In the table, 7 crystals of space group Fd-3m appear with their shear modulus, elastic constant C11, lattice parameter a and formation energy. Each value was calculated with PBE in GPAW.

```
crystal,shear modulus (GPa),C11 (GPa),a (Å),formation energy (eV/atom)
Ba2Ta2O7,87.1,240.71,11.00,-2.84
Sr2Ta2O7,96.2,256.74,10.74,-2.98
Ta2Zn2O7,72.4,259.33,10.29,-2.13
Sn3N4,96.0,247.76,9.11,0.23
AlH3,32.3,70.38,9.05,-0.01
SnO2,14.6,86.27,8.89,-1.22
Ge3N4,160.5,361.03,8.32,0.08
```

The table showed a tendency for the shear modulus to be higher in crystals whose elastic constant C11 was higher. Comparing Ta2Zn2O7 with Sn3N4 gave a counterexample. The elastic constant C11 of Ta2Zn2O7, 259.33 GPa, was higher than that of Sn3N4, 247.76 GPa, whereas its shear modulus, 72.4 GPa, was lower than the 96.0 GPa found for Sn3N4. In this set, the elastic constant C11 ranged from 70.38 GPa for AlH3 to 361.03 GPa for Ge3N4.